# Crystals that contain indium: band gap and formation energy

For 6 crystals that contain indium, the band gap and formation energy below were calculated with PBE in Quantum ESPRESSO. The formula alone fixes the mean atomic mass, so it is not a result of the calculations. With PBE, band gaps usually come out smaller than measured.

| crystal | structure | band gap (eV) | mean atomic mass (u) | formation energy (eV/atom) |
|---|---|---|---|---|
| Y2ScIn2N5 | Immm | 1.268 | 52.24 | −0.9312 |
| Al3GaIn2P5N | P31m | 0.636 | 45.77 | −0.4174 |
| Ga2In2AsP3 | Pm | 0.528 | 67.12 | −0.2964 |
| AlIn3As4 | Cm | 0.000 | 83.89 | −0.2919 |
| Ga2In3Sb2As3 | R3m | 0.000 | 95.22 | −0.1830 |
| Ga3InSbN3 | Pmm2 | 0.000 | 60.97 | −0.0658 |

Ga2In2AsP3 and AlIn3As4 nearly match in formation energy (−0.2964 eV/atom, −0.2919 eV/atom). In band gap they clearly do not (0.528 eV, 0.000 eV). As a tendency, the band gap is smaller where the formation energy is higher. Those that contain nitrogen, 3 in all, average 0.635 eV in band gap. The remaining crystals average 0.176 eV.